The table below gives the distance to the site's neighbours, density of states near the Fermi level and change in volume per atom of 15 point defects in crystals that contain zirconium. I calculated all values with LDA in CP2K.

```
crystal    crystal structure                                              defect  mean distance to neighbours (Å)  DOS within 0.4 eV of the Fermi level (states/eV per atom)  change in volume (%)
ZrAs                P6_3/mmc                                               25% P                            2.554                                                        0.3                -2.538
ZrGeSeS3                P3m1                                             16.7% P                            2.602                                                        0.3                -2.124
MgZrCu2C2             P4/mmm                                               25% N                            1.873                                                        0.4                -1.500
Zr2V3Fe                 R-3m                                              25% Sc                            2.967                                                        1.0                -0.544
Zr3CN2                I4/mmm                                               25% O                            2.300                                                        0.3                -0.209
Zr2CuSb3               P-4m2                          Sn-doped, cell of 24 atoms                            2.845                                                        0.6                 0.107
Zr5Ge3              P6_3/mcm                                            8.33% Ga                            2.915                                                        0.5                 0.173
Zr2Ni                 I4/mcm     25% Cu, +1.2% biaxial strain in the (001) plane                            2.695                                                        1.1                 0.327
Zr4Ge3Sn                P3m1  8.33% Sb, +2.4% biaxial strain in the (0001) plane                            2.827                                                        0.8                 0.728
ZrTiSi2               Pmn2_1                                            12.5% Ge                            2.644                                                        0.4                 0.756
ZrTi3N4                 Cmmm                                               25% O                            2.224                                                        0.4                 0.872
Zr2Al4C5                R-3m                                            8.33% Cd                            2.242                                                        0.2                 2.034
ZrMo3Te8                  Pm                          Br-doped, cell of 24 atoms                            2.762                                                        0.5                 2.577
ZrSe3                 P2_1/m                                            12.5% La                            2.989                                                        0.3                 3.627
Zr3Ti4N7                Immm                                              25% Sn                            2.281                                                        0.4                 6.147
```

In this table, the change in volume per atom and the distance to the site's neighbours show no clear relation to each other. Of the crystals in the table, 3 contain titanium. Their mean change in volume per atom is 2.592 %, compared with 0.221 % for the remaining ones.